**A table of volume per atom, bulk modulus, Poisson's ratio and band gap for crystals that contain tellurium**

In this section we turn to 11 crystals that contain tellurium, whose volume per atom, bulk modulus, Poisson's ratio and band gap were calculated with PBEsol using VASP and are set out in the table below.

| crystal | structure | volume per atom (Å³) | bulk modulus (GPa) | Poisson's ratio | band gap (eV) |
|---|---|---|---|---|---|
| Cd3PbTe4 | P-43m | 37.2 | 36.74 | 0.4382 | 0.43 |
| Hg3TeS2 | I-4m2 | 28.4 | 52.62 | 0.3832 | 0.00 |
| MgNi2Te3 | P6_322 | 20.1 | 82.74 | 0.3690 | 0.00 |
| Hg2TeSe | P-4m2 | 31.7 | 46.10 | 0.3686 | 0.00 |
| Zn2Cd2TeS3 | R3m | 23.9 | 58.96 | 0.3582 | 0.00 |
| Cd4Te3Se | P-43m | 32.7 | 43.86 | 0.3527 | 0.50 |
| Mg2ZnCdTe4 | Cm | 32.2 | 40.21 | 0.3460 | 1.38 |
| HgZnTe2 | P6_3mc | 31.2 | 44.59 | 0.3307 | 0.00 |
| Ga3CuP2Te2 | P-4m2 | 23.3 | 69.05 | 0.2798 | 0.28 |
| Pb2TeSe | P4/mmm | 31.0 | 49.32 | 0.2626 | 0.00 |
| Ge4TeSe2S | Pmmm | 22.0 | 64.46 | 0.2074 | 0.00 |

The volume per atom broadly moves against the bulk modulus, so that crystals whose bulk modulus is higher tend to have a volume per atom that is smaller. The tendency does not hold everywhere. Compared with HgZnTe2, Hg2TeSe has the higher bulk modulus (46.10 GPa against 44.59 GPa) but a volume per atom that is larger, 31.7 Å³ against 31.2 Å³. Among the 4 crystals that contain cadmium, the bulk modulus is 44.94 GPa on average, while the remaining crystals give a mean of 58.41 GPa. Of the crystals listed, MgNi2Te3 has the highest bulk modulus, 82.74 GPa, and Cd3PbTe4 the lowest, at 36.74 GPa.